The table lists the density of states near the Fermi level and Fermi velocity of 11 crystals of space group P4/mmm that contain rhodium, which I calculated with PBE in FLEUR. The crystal structures had been relaxed with PBEsol before these calculations. The mean atomic mass requires no calculation beyond the formula itself.

| crystal | DOS within 0.2 eV of the Fermi level (states/eV per atom) | mean atomic mass (u) | mean Fermi velocity (×10⁵ m/s) |
|---|---|---|---|
| TiAl2Rh | 0.72 | 51 | 3.79 |
| Al2PtRh | 0.40 | 88 | 5.92 |
| RhMo | 0.51 | 99 | 7.31 |
| TaCo2Rh | 0.80 | 100 | 3.20 |
| TaCu2Rh | 1.02 | 103 | 2.91 |
| Cd2Rh | 0.35 | 109 | 7.55 |
| TaVRh2 | 0.92 | 109 | 3.94 |
| TaRhRu2 | 0.95 | 122 | 4.72 |
| Hf2VRh | 1.04 | 128 | 3.23 |
| TaRh2Ir | 0.45 | 145 | 5.72 |
| TaRhIr2 | 0.39 | 167 | 6.09 |

Of all entries, Hf2VRh shows the highest density of states near the Fermi level, at 1.04 states/eV per atom, while the lowest density of states near the Fermi level belongs to Cd2Rh, at 0.35 states/eV per atom. Crystals with a higher density of states near the Fermi level mostly have a lower Fermi velocity. One exception is RhMo: its density of states near the Fermi level is higher than that of Al2PtRh (0.51 states/eV per atom against 0.40 states/eV per atom), yet its Fermi velocity is higher (7.31 ×10⁵ m/s against 5.92 ×10⁵ m/s).